**Point defects in crystals that contain ruthenium: density of states near the Fermi level and change in volume per atom**

The table below lists the density of states near the Fermi level and change in volume per atom of 8 point defects in crystals that contain ruthenium, all calculated with PBEsol in VASP 6.6.1.

| crystal | crystal structure | defect | DOS within 0.4 eV of the Fermi level (states/eV per atom) | change in volume (%) |
|---|---|---|---|---|
| TaNbCo3Ru3 | P-4m2 | 8.33% Ir | 1.1 | 0.1 |
| PtRu5 | Pmmn | 10% Ni | 1.0 | −1.4 |
| Ru | hcp | 6.25% Au | 0.9 | 1.5 |
| RhRu9 | P-6m2 | 2.78% Pd | 0.9 | 0.2 |
| La2InRu6Si3 | Pmm2 | Y-doped, cell of 24 atoms | 0.8 | −1.3 |
| RuO2 | rutile | 6.25% N | 0.7 | 0.4 |
| ScRuP | P-62m | 16.7% S | 0.4 | −0.1 |
| RuWO5 | Amm2 | 5% N | 0.3 | 0.2 |

No clear pattern connects change in volume per atom with density of states near the Fermi level across the table. The table spans change in volume per atom values from −1.4 % for PtRu5 with 10% Ni up to 1.5 % for Ru with 6.25% Au.